**Table of ionisation energy, minimum direct gap and electron affinity: films that contain titanium**

This table holds ionisation energy, minimum direct gap and electron affinity of 14 films that contain titanium. Each value is an HSE06 result from VASP. The crystal structures were relaxed beforehand with PBE.

```
crystal,crystal structure,film,ionisation energy (eV),minimum direct gap (eV),electron affinity (eV)
HfTiO4(010),P2_1/m,3.6 Å,8.9,5.6,3.5
ZrHfTi2O8(100),I-4m2,10.2 Å,8.1,4.6,3.5
TiGe2O6(001),C2,5.9 Å,9.0,4.5,4.5
Zr2Ti2SO7(100),–,"8 Å, S at the surface",8.2,4.2,4.0
ZrTiO4(001),–,"8 Å, O at the surface",7.2,4.0,3.3
TiO2(101),rutile,12.5 Å,7.6,3.4,4.2
TiSnPb2O6(100),I4/m,11.4 Å,6.7,3.3,3.6
TiHgN2(11-20),P3m1,5.1 Å,5.2,2.6,2.9
TiSnO4(100),Cmmm,10.0 Å,8.6,2.5,6.1
TiSiO4(010),Cmmm,15.9 Å,8.6,2.4,6.2
TiSiC2(11-20),P6_3mc,8.0 Å,4.7,1.7,3.1
TiSnS4(110),Imma,7.6 Å,6.7,1.4,5.3
TiS2(001),Fd-3m,9.8 Å,6.4,0.9,5.5
TiC(110),zinc blende,11.7 Å,3.9,0.9,3.1
```

TiGe2O6(001) has the highest ionisation energy in the table, 9.0 eV. TiC(110) has the lowest, 3.9 eV. Sorting by ionisation energy brings out a trend. A higher ionisation energy generally means a larger minimum direct gap. The tendency does not always hold. For TiSiO4(010), the ionisation energy is higher than for ZrTiO4(001) (8.6 eV against 7.2 eV), and still its minimum direct gap is smaller (2.4 eV against 4.0 eV). Averaged over the 9 crystals that contain oxygen, the ionisation energy comes to 8.1 eV. Over the others it comes to 5.4 eV.